Below, the mean nearest-neighbour distance, surface energy and band gap of 9 films that contain fluorine are shown. These values were obtained from PBEsol calculations in GPAW.

```
crystal	crystal structure	film	mean nearest-neighbour distance (Å)	surface energy (J/m²)	band gap (eV)
BaCdAsF(100)	P4/nmm	8.8 Å	2.60	0.664	0.964
PdF2(001)	rutile	8.7 Å	2.03	0.604	0.000
SrCdSbF(100)	P4/nmm	4.4 Å	2.57	0.545	0.402
BaClF(100)	P4/nmm	6.5 Å	2.72	0.490	4.700
LuF3(0001)	P-3c1	3.4 Å	2.23	0.468	6.054
PbF2(001)	P2_12_12_1	12.1 Å	2.27	0.305	4.116
PbBrF(100)	P4/nmm	10.4 Å	2.61	0.302	2.747
SrBrF(100)	P4/nmm	4.2 Å	2.62	0.253	4.819
NaBF4(001)	Cmcm	10.3 Å	1.56	0.123	7.713
```

On the whole, the band gap is smaller in crystals whose surface energy is higher. The trend is not without exceptions. Against this tendency, the band gap of BaClF(100) (4.700 eV) is larger than that of PbBrF(100) (2.747 eV), although BaClF(100) has a higher surface energy (0.490 J/m² against 0.302 J/m²). The band gap ranges from 0.000 eV for PdF2(001) to 7.713 eV for NaBF4(001).